### Calculated bulk modulus, entropy at 298 K, longitudinal speed of sound and lattice parameter a of crystals of the Cu3Au type that contain aluminium

Listed: bulk modulus, entropy at 298 K, longitudinal speed of sound and lattice parameter a of 7 crystals of the Cu3Au type that contain aluminium. All values were calculated with PET-OMAD-S in UPET 0.3.1.

\begin{tabular}{lrrrr}
\hline
crystal & bulk modulus (GPa) & entropy at 298 K (J/(K·mol of atoms)) & longitudinal speed of sound (km/s) & a (Å) \\
\hline
LuAl3 & 64 & 29.71 & 4.8 & 4.1553 \\
TiAl3 & 98 & 23.80 & 7.1 & 3.9489 \\
Ti3Al & 104 & 28.29 & 6.1 & 4.0085 \\
AlCu3 & 137 & 31.17 & 5.2 & 3.6298 \\
Al3Rh & 136 & 28.38 & 6.2 & 3.8464 \\
ZrAl3 & 95 & 26.00 & 6.4 & 4.0720 \\
Al3In & 65 & 37.20 & 4.5 & 4.2076 \\
\hline
\end{tabular}

The bulk modulus of AlCu3, 137 GPa, is the highest bulk modulus in the table. At the other end stands LuAl3 with 64 GPa. Where the lattice parameter a is larger, the bulk modulus is mostly lower. Ti3Al and TiAl3 run against this. Ti3Al has the larger lattice parameter a (4.0085 Å against 3.9489 Å), but its bulk modulus, 104 GPa, is higher than the 98 GPa of TiAl3.